# Results for crystals that contain silicon: formation energy, density, mean nearest-neighbour distance and band gap

We calculated the formation energy, density, mean nearest-neighbour distance and band gap of 10 crystals that contain silicon with PBEsol+D3(BJ), using SIESTA. The results are collected in the table.

| crystal | structure | formation energy (eV/atom) | density (g/cm³) | mean nearest-neighbour distance (Å) | band gap (eV) |
|---|---|---|---|---|---|
| BaSi6N8 | Imm2 | -1.498 | 3.91 | 1.79 | 3.081 |
| SiGeSn2O8 | Pmmm | -1.834 | 6.07 | 1.91 | 0.644 |
| Si3SnC4 | P-43m | 0.057 | 4.52 | 1.94 | 1.663 |
| CaSi6N8 | Imm2 | -1.424 | 3.09 | 1.77 | 2.914 |
| SiSn5N8 | Pm | -0.149 | 5.84 | 1.96 | 0.405 |
| SiSn3C4 | P-43m | 0.567 | 6.26 | 2.02 | 1.651 |
| SiGeN2O | Cm | -1.248 | 3.87 | 1.72 | 3.616 |
| SnSiO4 | Pmn2_1 | -2.121 | 5.84 | 1.86 | 1.725 |
| SiO2 | I-4m2 | -2.646 | 1.58 | 1.63 | 6.365 |
| MgSiN2 | P3m1 | -1.161 | 3.10 | 1.78 | 1.545 |

The mean nearest-neighbour distance was largest for SiSn3C4 (2.02 Å) and smallest for SiO2 (1.63 Å). There was a general trend in the table for the density to be higher when the mean nearest-neighbour distance was larger. An exception to this was found in Si3SnC4 compared with SnSiO4: 1.94 Å against 1.86 Å for the mean nearest-neighbour distance, which is larger for Si3SnC4, but 4.52 g/cm³ against 5.84 g/cm³ for the density, which is lower for Si3SnC4.